Here we look at 12 crystals of four elements. For each one, the reflectance at 589 nm, extinction coefficient at 193 nm and refractive index at 193 nm were computed with r2SCAN (shifted to the DD-RSH-CAM gap), using VASP 6.6.1, and the results are collected in the table.

```
crystal,structure,reflectance at 589 nm (%),extinction coefficient at 193 nm,refractive index at 193 nm
BaHfAs2O8,P-3m1,5.68,0.00,1.8
BaHfSb2O8,P-3m1,6.46,0.04,2.0
Li2TaBiO6,R3,13.76,0.56,1.9
Y2TaNbO8,P2,11.22,0.00,2.5
BaHfP2O8,P-3m1,4.98,0.00,1.7
TaNbIn2O8,P2,11.40,0.16,2.8
Sc2TaNbO8,P2,12.07,0.04,2.8
TaNbAl2O8,P2,11.38,0.21,2.9
Sr2TaAlO6,Fm-3m,9.86,0.00,2.3
Li8GeSnO8,Amm2,5.28,0.00,1.8
Mg2SiSnAs4,I-4,32.98,2.41,1.6
BaHfN2O8,P-3m1,6.09,0.00,1.8
```

There is a tendency here, though not a strict law. A higher reflectance at 589 nm generally goes with a higher extinction coefficient at 193 nm. Y2TaNbO8 and BaHfSb2O8 run against this tendency. Y2TaNbO8 has the higher reflectance at 589 nm of the two (11.22 % and 6.46 %), while its extinction coefficient at 193 nm is lower (0.00 and 0.04).